### Results table: density, volume per atom and formation energy of crystals of space group P-6m2

Calculated with MACE-MPA-0 in MACE, the density, volume per atom and formation energy of 8 crystals of space group P-6m2 are collected in the table below. The column for mean atomic mass follows from each formula and is not an output of the calculations.

```
crystal,mean atomic mass (u),density (g/cm³),volume per atom (Å³),formation energy (eV/atom)
SiGeO4,27.5,2.37,19.2,-2.33
V4ZnPbC2,62.5,7.86,13.2,-0.26
Pt4GeSn,161.9,16.23,16.6,-0.27
Au3Pt,196.5,18.67,17.5,0.04
CoW6Mo,157.2,16.68,15.6,0.40
Mn3Fe3Ge2,59.7,8.42,11.8,-0.09
Co2Pd2SiGe,71.9,9.09,13.1,-0.21
NbW4C5,88.8,14.05,10.5,-0.13
```

Crystals with a higher formation energy mostly have a higher density as well, though not in every case. One exception: Mn3Fe3Ge2 has the higher formation energy (−0.09 eV/atom against −0.27 eV/atom for Pt4GeSn), yet its density (8.42 g/cm³) is lower than that of Pt4GeSn (16.23 g/cm³).